For 14 films with (11-20) faces we collect here the mean nearest-neighbour distance and surface energy, obtained from calculations with MACE-MPA-0 in MACE.

<table>
<tr><th>crystal</th><th>crystal structure</th><th>film</th><th>mean nearest-neighbour distance (Å)</th><th>surface energy (J/m²)</th></tr>
<tr><td>MgTiO3(11-20)</td><td>R-3</td><td>10.1 Å</td><td>1.9029</td><td>1.20</td></tr>
<tr><td>Si2GeSnC2(11-20)</td><td>P3m1</td><td>5.3 Å</td><td>1.9586</td><td>0.93</td></tr>
<tr><td>TiVC2(11-20)</td><td>R-3m</td><td>4.5 Å</td><td>2.0171</td><td>3.06</td></tr>
<tr><td>Ta2W2CN3(11-20)</td><td>P3m1</td><td>4.4 Å</td><td>2.0440</td><td>2.30</td></tr>
<tr><td>TaNbC2(11-20)</td><td>P-6m2</td><td>11.0 Å</td><td>2.0651</td><td>2.27</td></tr>
<tr><td>Rb4PdPtC4(11-20)</td><td>P-3m1</td><td>5.3 Å</td><td>2.1086</td><td>0.18</td></tr>
<tr><td>Al3AsP2(11-20)</td><td>P3m1</td><td>7.8 Å</td><td>2.3510</td><td>0.75</td></tr>
<tr><td>Co2Ni2Pt(11-20)</td><td>R3m</td><td>3.9 Å</td><td>2.3921</td><td>2.18</td></tr>
<tr><td>GaCuPtAs(11-20)</td><td>P3m1</td><td>7.6 Å</td><td>2.4381</td><td>0.68</td></tr>
<tr><td>GaAlAs2(11-20)</td><td>R3m</td><td>8.1 Å</td><td>2.4583</td><td>0.61</td></tr>
<tr><td>Al4BiSbAs2(11-20)</td><td>R3m</td><td>6.4 Å</td><td>2.5149</td><td>0.43</td></tr>
<tr><td>Cs2GaAgCl6(11-20)</td><td>P-3m1</td><td>11.1 Å</td><td>2.6328</td><td>0.13</td></tr>
<tr><td>KBiS2(11-20)</td><td>R-3m</td><td>8.3 Å</td><td>2.7336</td><td>0.27</td></tr>
<tr><td>Pb3Se2S(11-20)</td><td>P-3m1</td><td>6.5 Å</td><td>2.9319</td><td>0.43</td></tr>
</table>

The surface energy is highest for TiVC2(11-20) (3.06 J/m²) and lowest for Cs2GaAgCl6(11-20) (0.13 J/m²). As a rule, crystals with a higher surface energy tend to have a smaller mean nearest-neighbour distance, though the tendency is not strict. The tendency breaks down for GaAlAs2(11-20) and Rb4PdPtC4(11-20): GaAlAs2(11-20) has the higher surface energy of the two (0.61 J/m² against 0.18 J/m²), yet its mean nearest-neighbour distance (2.4583 Å) is larger than that of Rb4PdPtC4(11-20) (2.1086 Å).